This table contains 9 crystals with the rock-salt structure. Their lattice parameter a, elastic constant C11 and Poisson's ratio were computed in the unnamed plane-wave code with r2SCAN.

```
crystal  a (Å)  C11 (GPa)  Poisson's ratio
ZnO       4.27     261.95            0.329
LaSe      6.11     178.32            0.297
ScS       5.21     256.73            0.260
ScBi      6.01     142.94            0.258
LaBi      6.66     122.51            0.254
YBi       6.32     138.05            0.245
YSb       6.21     152.35            0.238
TaB       4.58     586.15            0.236
TaC       4.46     745.51            0.223
```

Where the elastic constant C11 is higher, the lattice parameter a is mostly smaller. One exception is given by LaSe, whose elastic constant C11 (178.32 GPa) is higher than that of ScBi (142.94 GPa) while its lattice parameter a (6.11 Å) is larger than that of ScBi (6.01 Å). The elastic constant C11 is seen to fall at every step of the series ScBi 142.94 GPa, YBi 138.05 GPa, LaBi 122.51 GPa, in which a single element is replaced by the next one down its group. Of all entries, TaC has the highest elastic constant C11, at 745.51 GPa, while LaBi has the lowest, at 122.51 GPa.